The following table reports calculated mean nearest-neighbour distance and density for 14 crystals of two elements, obtained with PBE in GPAW. The mean atomic mass is determined by the composition and is therefore not an outcome of the calculations.

| crystal | structure | mean nearest-neighbour distance (Å) | mean atomic mass (u) | density (g/cm³) |
|---|---|---|---|---|
| Rb3Sb | P6_3/mmc | 3.7321 | 94.54 | 3.10 |
| Si3Ge | Pmma | 2.3895 | 39.22 | 3.06 |
| BeTe | rock salt | 2.6774 | 68.31 | 5.91 |
| W7Mo | P-4m2 | 2.6091 | 172.85 | 17.60 |
| AlP | R-3m | 2.3234 | 28.98 | 2.23 |
| AlGa | P-3m1 | 2.8872 | 48.35 | 4.54 |
| AlIn | R-3m | 3.1036 | 70.90 | 5.34 |
| Ge5C | P-62m | 2.1173 | 62.53 | 5.39 |
| Nb4N3 | I4/mmm | 2.1734 | 59.09 | 8.25 |
| Ba2Ge | Pnma | 3.3638 | 115.76 | 4.82 |
| Al2O3 | C2/m | 1.8102 | 20.39 | 3.47 |
| MoO3 | P4/nmm | 1.7970 | 35.99 | 4.03 |
| Mg3Bi2 | C2/m | 2.9856 | 98.17 | 5.72 |
| RbSb2 | C2/m | 3.1964 | 109.66 | 4.31 |

The mean nearest-neighbour distance ranges from 1.7970 Å for MoO3 to 3.7321 Å for Rb3Sb. For the majority of entries, a crystal whose mean nearest-neighbour distance is larger than that of another also has a higher mean atomic mass. This trend is not without exceptions. Rb3Sb has a larger mean nearest-neighbour distance than W7Mo (3.7321 Å against 2.6091 Å), yet its mean atomic mass is lower (94.54 u against 172.85 u).